**The density and mean nearest-neighbour distance of crystals of four elements**

Here are 15 crystals of four elements with their density and mean nearest-neighbour distance. None of these numbers were measured. They come from PET-OMAD-S calculations run in UPET 0.3.1. The mean atomic mass is bookkeeping. It follows from the formula of each crystal.

```
crystal,density (g/cm³),mean atomic mass (u),mean nearest-neighbour distance (Å)
TaNbMoP3 (P-6),8.534,77.1,2.4811
Al2Ga3P4N (R3m),3.631,40.1,2.2199
HfNbCN (R3m),10.951,74.4,2.2250
AlTlPN (R3m),6.692,69.1,2.1949
BiSb3Te5Se (Imm2),7.116,129.1,3.0381
Cu2AgPd3Sn2 (Pm),10.624,99.0,2.7033
AlGa7As6N2 (R3),5.743,62.0,2.1432
ZrNbPb2O6 (P4/mmm),8.418,69.5,2.1923
Ca3Hg3AsP2 (P-6),7.143,95.4,2.8468
Zn2AgBiO4 (Pmc2_1),7.900,64.0,2.0487
Ge2SnTe2Se (P3m1),6.301,99.7,2.8493
Ti4Ta3VC8 (C2/m),9.009,55.1,2.1477
ScTaAlAs (Pmmn),7.253,82.0,2.5960
Y3Mg3Ag2Hg (Amm2),6.112,84.0,2.8929
CoNi2PtSi4 (Pm),8.047,60.5,2.2915
```

BiSb3Te5Se has the largest mean nearest-neighbour distance in the table, at 3.0381 Å. Zn2AgBiO4 has the smallest, at 2.0487 Å. There is a clear trend. A larger mean nearest-neighbour distance tends to come with a higher mean atomic mass. A few crystals may break it. Not every crystal fits. Al2Ga3P4N has a larger mean nearest-neighbour distance than Zn2AgBiO4, 2.2199 Å against 2.0487 Å. Yet its mean atomic mass is lower, 40.1 u against 64.0 u.